# Band gaps of crystals of space group I4mm

I calculated the band gaps of 11 crystals of space group I4mm with r2SCAN+rVV10, running VASP 6.6.1, and set out the values in the table below. The geometries come from an earlier relaxation with PBEsol. Note that only the mean atomic mass is not calculated here: it is determined by the formula.

| crystal | mean atomic mass (u) | band gap (eV) |
|---|---|---|
| SrLaAlO4 | 45.36 | 3.519 |
| SrLaScO4 | 47.93 | 3.773 |
| SrLaGaO4 | 51.46 | 3.757 |
| RuWO5 | 52.13 | 0.000 |
| W3MoO12 | 52.47 | 0.601 |
| WSnO5 | 54.65 | 2.613 |
| SrLaInO4 | 57.91 | 3.273 |
| KLaIrO4 | 62.03 | 0.000 |
| Co2NiPtSi2Ge2 | 71.63 | 0.000 |
| TaNb3Zn2Ge4Sb2 | 93.71 | 0.000 |
| TaNb3Ge4Sb2As2 | 95.30 | 0.000 |

Along SrLaAlO4 3.519 eV, SrLaGaO4 3.757 eV, SrLaInO4 3.273 eV, with one element replaced by the next one down its group each time, the band gap does not move in one direction only. There is a tendency, though not a strict one, for the mean atomic mass to decrease as the band gap increases. A counterexample: SrLaInO4 (band gap 3.273 eV, mean atomic mass 57.91 u) and RuWO5 (band gap 0.000 eV, mean atomic mass 52.13 u). The band gap of SrLaInO4 is larger, yet its mean atomic mass is higher. Among the crystals that contain strontium, of which there are 4, the band gap averages 3.581 eV, while among the rest it averages 0.459 eV.

Whether all of these crystals can be synthesised is not something these calculations reveal, and some of them exist only on paper.